**A table of crystals of space group R3m that contain phosphorus with their band gap and elastic constant C33**

The following table gives the calculated band gap and elastic constant C33 for each of 10 crystals of space group R3m that contain phosphorus. All values were obtained with PBEsol in CP2K 2026.2.

| crystal | band gap (eV) | C33 (GPa) |
|---|---|---|
| SrSnPCl | 1.212 | 23 |
| B2PN | 0.165 | 605 |
| Al2BiP | 0.000 | 114 |
| GaTlAsP | 0.000 | 120 |
| GaBAsP | 0.586 | 244 |
| SnPbPCl | 0.000 | 55 |
| AlPN2 | 0.231 | 327 |
| ScGaAsP | 0.652 | 118 |
| AlInBiP | 0.000 | 98 |
| KPO3 | 3.005 | 18 |

For these crystals, knowing the elastic constant C33 tells us little about the band gap. It is well known that PBEsol tends to give band gaps smaller than those measured.